For each of 10 crystals that contain nickel, the table gives the formation energy and Young's modulus as calculated with PBEsol in VASP.

```
crystal      structure  formation energy (eV/atom)  Young's modulus (GPa)
CoNi            P4/mmm                        0.01                 308.54
CoNiPt2         I4/mmm                       -0.09                 304.59
BeNi         CsCl type                       -0.49                 256.18
Al3Ni2Ru          Cmmm                       -0.69                 205.97
CoNi3Pt2Si6       P4mm                       -0.56                 192.69
Ba2NiWO6         Fm-3m                       -2.37                 192.31
Al2NiCu          P-6m2                       -0.31                 177.10
ZnNi2Cu        Heusler                       -0.13                 170.67
NiAg            P4/mmm                        0.28                 144.60
In2Ni3Au        P6/mmm                       -0.04                 121.72
```

Sorting by Young's modulus does not bring the values of formation energy into any recognizable order. Similar Young's modulus does not imply similar formation energy: CoNi3Pt2Si6 and Ba2NiWO6 have values of Young's modulus of 192.69 GPa and 192.31 GPa, yet values of formation energy of -0.56 eV/atom and -2.37 eV/atom. The formation energy is highest for NiAg and lowest for Ba2NiWO6, at 0.28 eV/atom and -2.37 eV/atom respectively.